The table lists electron affinity and band gap for 20 films that contain arsenic. All values were obtained from HSE06 calculations in VASP. Geometry relaxation had been carried out with r2SCAN before these calculations.

```
crystal             crystal structure    film  electron affinity (eV)  band gap (eV)
Al3SbAs2(11-20)                  P3m1   6.2 Å                   4.784           0.80
Ga2BAs3(11-20)                   P3m1   5.8 Å                   4.765           0.70
CuSiAsS(11-20)                    R3m   9.4 Å                   4.711           1.01
Al2InSbAs2(100)                  Imm2   6.3 Å                   4.630           0.72
CdGeAs2(110)                    I-42d   6.4 Å                   4.502           1.05
Al2In3As3P2(11-20)                R3m   6.2 Å                   4.484           1.20
In3SbAsP(010)                      Cm   6.5 Å                   4.227           1.05
Al3GaBiAs3(11-20)                 R3m  10.3 Å                   4.097           0.90
AlTlAsP(11-20)                   P3m1  10.3 Å                   4.095           1.16
Al5SbAs3P(11-20)                  R3m   8.1 Å                   3.977           1.60
Al4Sb2AsP(010)                     Cm   8.3 Å                   3.946           1.59
GaAlAs2(11-20)                    R3m   8.0 Å                   3.857           1.74
TiRhAs(110)              half-Heusler   6.2 Å                   3.851           0.29
InAs(110)                 zinc blende   8.6 Å                   3.821           1.47
GaIn3Sb2As2(010)                   Cm   8.8 Å                   3.738           1.38
GaIn2Sb2As(11-20)                P3m1   8.8 Å                   3.707           1.35
AlAs(10-10)                  wurtzite   6.9 Å                   3.550           2.31
Al4Sb3As(11-20)                   R3m   4.3 Å                   3.488           2.26
Al5As3P2(11-20)                   R3m   4.0 Å                   3.462           2.85
Al3Ga2As5(11-20)                  R3m   4.0 Å                   3.432           2.52
```

A larger band gap mostly goes with a smaller electron affinity, though not in every case. An exception is Al2In3As3P2(11-20), whose band gap of 1.20 eV exceeds that of TiRhAs(110) (0.29 eV), yet whose electron affinity (4.484 eV) is larger than that of TiRhAs(110) (3.851 eV). The largest electron affinity in the table belongs to Al3SbAs2(11-20) (4.784 eV), the smallest to Al3Ga2As5(11-20) (3.432 eV).